Results for crystals of space group R3m: band gap, volume per atom and density

The band gap, volume per atom and density shown here for 9 crystals of space group R3m come from PBE calculations run in VASP. The mean atomic mass is not a calculated result but follows from the formula.

```
crystal      band gap (eV)  mean atomic mass (u)  volume per atom (Å³)  density (g/cm³)
ZrSi2GeO8              3.8                    29                21.354              2.3
Al4GaP5                1.6                    33                20.860              2.6
SiC3                   1.5                    16                 8.190              3.3
Al3Ga2As2P3            1.2                    46                21.930              3.5
Sc4AlIn2N7             1.0                    38                11.534              5.5
Al4In3As3P4            0.8                    57                24.293              3.9
GaSb3As4               0.2                    92                35.046              4.4
AlGa6Sb4As3            0.0                    83                27.404              5.0
CuScO2                 0.0                    35                13.024              4.5
```

Band gap averages 0.6 eV among the 4 crystals that contain arsenic and 1.6 eV among the others. Where the band gap is larger, the density tends to be lower. Not every pair follows this. For Sc4AlIn2N7, the band gap is larger than for GaSb3As4 (1.0 eV against 0.2 eV), but the density is higher (5.5 g/cm³ against 4.4 g/cm³).